Worked example: surface energy and electron affinity of films with (010) faces

We look at 12 films with (010) faces. The table gives their surface energy and electron affinity. The values were calculated in GPAW 26.7.0 with PBEsol.

```
crystal           crystal structure    film  surface energy (J/m²)  electron affinity (eV)
PdSeS(010)               P2_12_12_1   5.8 Å                   0.42                    4.65
Ag2S(010)                      Cmcm  13.9 Å                   0.24                    4.68
Ga5SbAs4(010)                    Cm   8.2 Å                   0.62                    4.04
ZnSb(010)                      Pbca  11.5 Å                   0.44                    4.06
Ga2Se3(010)                      Cc   5.8 Å                   0.40                    4.15
HgPb3Te3Se(010)                Amm2  18.2 Å                   0.35                    4.16
Na2CdSnSe4(010)                C2/m   8.0 Å                   0.26                    3.91
BiSbTe4(010)                   C2/m   9.2 Å                   0.26                    4.05
Ga4InSb2As3(010)                 Cm   4.2 Å                   0.48                    3.79
AlIn2N3(010)                   Imm2  20.3 Å                   1.67                    4.63
ScAlN2(010)                    C2/m   4.5 Å                   3.19                    3.48
RbInBr4(010)                 P2_1/c   7.2 Å                   0.10                    3.78
```

Is the surface energy related to the electron affinity here? The table shows no clear link. ScAlN2(010) has the highest surface energy in the table, 3.19 J/m². The lowest surface energy belongs to RbInBr4(010), with 0.10 J/m².